This table gives the maximum shift of a host atom and outward shift of the neighbours for 13 antimony vacancies. The values come from calculations with PBEsol, done in the unnamed code.

```
crystal    crystal structure                                                                   defect  max. shift of a host atom (Å)  mean outward shift of neighbours (Å)
SrSb2O6                P-31m                                             Sb vacancy, cell of 26 atoms                            0.3                                   0.2
Ga2SbAs                P-4m2                                             Sb vacancy, cell of 31 atoms                            0.8                                  -0.3
AlB5Sb6                 P3m1                               Sb vacancy (site 3 of 6), cell of 47 atoms                            1.6                                   0.9
InAu3BiSb             P2_1/m                                             Sb vacancy, cell of 23 atoms                            1.1                                   0.0
In2SbP                 P-4m2                                             Sb vacancy, cell of 31 atoms                            0.7                                  -0.5
Sb4Te3S3                 P-1                               Sb vacancy (6-fold site), cell of 29 atoms                            0.4                                   0.1
Ga4Sb2AsP                 Cm                               Sb vacancy (site 2 of 2), cell of 31 atoms                            0.9                                  -0.4
Al3Ga4Sb7                 Cm                               Sb vacancy (site 2 of 7), cell of 41 atoms                            1.1                                  -0.6
Mg6GaSb                 Pmm2                                             Sb vacancy, cell of 31 atoms                            0.2                                  -0.1
NiSb2                   Pnnm                                             Sb vacancy, cell of 23 atoms                            0.2                                   0.1
Al2Ga5Sb7               Imm2                               Sb vacancy (site 4 of 4), cell of 27 atoms                            1.2                                  -0.4
LaScSb                I4/mmm                                             Sb vacancy, cell of 29 atoms                            0.0                                   0.0
AlGaSbP                   Cm  Sb vacancy, −1.5% biaxial strain in the (10-10) plane, cell of 35 atoms                            0.7                                  -0.4
```

Knowing the maximum shift of a host atom of a crystal here says little about its outward shift of the neighbours.